Calculations with PBE in CP2K were carried out for 8 crystals that contain yttrium. The table gives the resulting band gap, shear modulus, density of states near the Fermi level and maximum zone-centre phonon frequency without LO shift.

| crystal | band gap (eV) | shear modulus (GPa) | DOS within 0.2 eV of the Fermi level (states/eV per atom) | max. phonon at Γ, no LO shift (cm⁻¹) |
|---|---|---|---|---|
| YSb (rock salt) | 0.000 | 36.20 | 0.141 | 158.5 |
| CaY (CsCl type) | 0.000 | 12.13 | 1.653 | 175.5 |
| YPbPS (P4/mmm) | 0.000 | 42.56 | 0.049 | 197.8 |
| YAl2 (cubic Laves) | 0.000 | 61.95 | 0.584 | 373.5 |
| Y6SnPb (P4/mmm) | 0.000 | 23.27 | 1.495 | 159.8 |
| Y2GaAg (P4/mmm) | 0.000 | 31.91 | 0.684 | 146.3 |
| YP (rock salt) | 0.000 | 61.63 | 0.104 | 241.0 |
| YAs (rock salt) | 0.000 | 52.34 | 0.108 | 178.0 |

As a rule, the crystals whose maximum zone-centre phonon frequency without LO shift is higher are also those whose shear modulus is higher. The tendency is not without exceptions. Not every pair follows the trend, however. CaY has a higher maximum zone-centre phonon frequency without LO shift than YSb, with 175.5 cm⁻¹ compared with 158.5 cm⁻¹, but its shear modulus of 12.13 GPa is lower than the 36.20 GPa of YSb. CaY and YAs have nearly the same maximum zone-centre phonon frequency without LO shift (175.5 cm⁻¹ and 178.0 cm⁻¹), yet their shear moduli differ clearly, at 12.13 GPa and 52.34 GPa.